# Crystals that contain dysprosium and their volume per atom and formation energy

The table below lists the volume per atom and formation energy of 17 crystals that contain dysprosium, calculated with PBE in VASP 6.6.1. Mean atomic masses were obtained from the formulas, not from the calculations.

| crystal | structure | volume per atom (Å³) | formation energy (eV/atom) | mean atomic mass (u) |
|---|---|---|---|---|
| DyAl7Fe5 | Imm2 | 14.4 | −0.40 | 48.51 |
| DyTiFe11C | Imm2 | 12.4 | −0.10 | 59.76 |
| Dy3Mn2B3C3 | P6_3/m | 13.3 | −0.40 | 60.53 |
| Dy3Cr2B2C3 | I4/mmm | 13.8 | −0.21 | 64.91 |
| Dy2MnSi4 | Cmcm | 18.9 | −0.46 | 70.33 |
| Dy6Mn23Ge | Fm-3m | 15.5 | 0.05 | 77.04 |
| Dy3Co6Si2 | Im-3m | 15.0 | −0.46 | 81.57 |
| DyInNi3Cu2 | R-3m | 14.9 | −0.29 | 82.93 |
| Dy2VSe5 | Pbam | 22.5 | −1.61 | 96.35 |
| DyNiCuSb2 | P4/nmm | 20.2 | −0.46 | 105.65 |
| DyFePd | Pnma | 19.1 | −0.32 | 108.25 |
| Dy12Mn6Al | Im-3 | 23.9 | 0.06 | 121.40 |
| Dy9Cr4P | P6_3/mmc | 24.0 | 0.01 | 121.53 |
| Dy5In4Co2 | Pbam | 23.3 | −0.43 | 126.33 |
| Dy3In3Co2Pt | P-62m | 20.9 | −0.50 | 127.21 |
| DyVPt2 | Pnma | 18.5 | −0.76 | 150.90 |
| Dy2Tl8Co | P4/mmm | 25.7 | −0.06 | 183.54 |

Of all entries, Dy12Mn6Al has the highest formation energy (0.06 eV/atom) and Dy2VSe5 the lowest (−1.61 eV/atom). In this set of crystals, the formation energy does not follow the mean atomic mass in any clear way.